**Results for crystals that contain aluminium: density and band gap**

The table lists density and band gap for 9 crystals that contain aluminium, calculated with TPSS in VASP.

| crystal | density (g/cm³) | band gap (eV) |
|---|---|---|
| Al2NiRu (Cmmm) | 7.02 | 0.000 |
| Al3InSb3N (R3m) | 4.82 | 0.000 |
| Ba2AlOsS6 (Fm-3m) | 5.26 | 0.000 |
| Ba2NbAlO6 (Pmm2) | 6.22 | 0.259 |
| AlGaIn2Se6 (P-6m2) | 5.30 | 0.000 |
| Al2Ga3InN6 (Pm) | 5.38 | 1.470 |
| Al2GaN3 (I4/mmm) | 5.21 | 2.662 |
| AlIn (P4/mmm) | 5.53 | 0.000 |
| Zr10AlIn6Sn (P-31m) | 7.37 | 0.000 |

No clear relation between density and band gap is seen in this table. With almost equal density values, 5.26 g/cm³ for Ba2AlOsS6 and 5.21 g/cm³ for Al2GaN3, the two differ clearly in band gap: 0.000 eV against 2.662 eV. Averaged over the 3 entries that contain nitrogen, the density is 5.14 g/cm³, compared with 6.12 g/cm³ for the rest.